Calculated defect formation energy, maximum shift of a host atom and outward shift of the neighbours for point defects in crystals that contain beryllium

We calculate the defect formation energy, maximum shift of a host atom and outward shift of the neighbours of 7 point defects in crystals that contain beryllium with SevenNet-0 in SevenNet and collect the values in the table below.

```
crystal    crystal structure                                       defect  defect formation energy (eV)  max. shift of a host atom (Å)  mean outward shift of neighbours (Å)
KBe2BO3F2                R32                  F vacancy, cell of 35 atoms                          4.94                           0.54                                 0.540
Zn3BeO4                I-42m   Zn vacancy (site 1 of 2), cell of 31 atoms                          4.90                           0.20                                 0.198
BeO                 wurtzite                 Be vacancy, cell of 35 atoms                          8.42                           0.18                                 0.151
BeCdSi2P4                I-4          Si-on-Be antisite, cell of 32 atoms                          0.82                           0.11                                 0.108
TiBe12                I4/mmm  Be vacancy (14-fold site), cell of 51 atoms                          1.04                           0.19                                 0.001
ScBe5                 P6/mmm   Be vacancy (6-fold site), cell of 35 atoms                          0.87                           0.14                                -0.021
MgZn2BeS4                R3m                 Mg vacancy, cell of 31 atoms                          4.84                           0.18                                -0.123
```

The Be vacancy in BeO has the highest defect formation energy in the table, 8.42 eV, and the Si-on-Be antisite in BeCdSi2P4 the lowest, 0.82 eV. Crystals with a higher defect formation energy mostly have a larger maximum shift of a host atom as well.

The Be vacancy in BeO and the Zn vacancy in Zn3BeO4 go against this tendency: the Be vacancy in BeO has the higher defect formation energy (8.42 eV against 4.90 eV), yet its maximum shift of a host atom is smaller (0.18 Å against 0.20 Å). The 3 crystals that contain oxygen have a mean defect formation energy of 6.09 eV, the others one of 1.89 eV. The F vacancy in KBe2BO3F2 and the Zn vacancy in Zn3BeO4 have nearly the same defect formation energy (4.94 eV and 4.90 eV) but clearly different maximum shifts of a host atom (0.54 Å and 0.20 Å).